Calculations with SevenNet-l3i5 in SevenNet gave maximum zone-centre phonon frequency without LO shift and shear modulus for 15 crystals of four elements, as tabulated below.

\begin{tabular}{lrr}
\hline
crystal & max. phonon at Γ, no LO shift (cm⁻¹) & shear modulus (GPa) \\
\hline
Cs3K2AgSb2 (R-3m) & 161.1 & 5 \\
ZnPbPF (P4/nmm) & 282.5 & 13 \\
Al2TeSeS (Cc) & 426.6 & 14 \\
TiSn3Se4S4 (C2/m) & 287.4 & 16 \\
Zn3Cd2Te3Se2 (Cm) & 192.4 & 17 \\
Sr4InAuN2 (Amm2) & 341.8 & 19 \\
LiNbH3O (P-1) & 1892.0 & 23 \\
Sb4PClO4 (C2/m) & 492.8 & 25 \\
BaCaHf2O6 (Pm) & 785.1 & 38 \\
Mn3Ni3AsP2 (P-6) & 397.5 & 57 \\
ZrTiNi2O6 (R3) & 637.5 & 61 \\
Ba3HfPb2O9 (P4/mmm) & 657.9 & 71 \\
BaSrNb2O6 (Fm-3m) & 648.3 & 74 \\
Ti3Mo3Si2C4 (P-3m1) & 681.5 & 81 \\
Ba3ZrHf2O9 (P4/mmm) & 696.9 & 95 \\
\hline
\end{tabular}

Shear modulus and maximum zone-centre phonon frequency without LO shift tend to rise together: where shear modulus is higher, maximum zone-centre phonon frequency without LO shift is usually higher. BaSrNb2O6 and LiNbH3O run against this tendency. BaSrNb2O6 has the higher shear modulus, 74 GPa against 23 GPa, yet its maximum zone-centre phonon frequency without LO shift is lower: 648.3 cm⁻¹ against 1892.0 cm⁻¹. LiNbH3O has the highest maximum zone-centre phonon frequency without LO shift, 1892.0 cm⁻¹, and Cs3K2AgSb2 the lowest, 161.1 cm⁻¹. Averaged over the 7 crystals that contain oxygen, maximum zone-centre phonon frequency without LO shift is 830.1 cm⁻¹. Over the other crystals it is 346.4 cm⁻¹.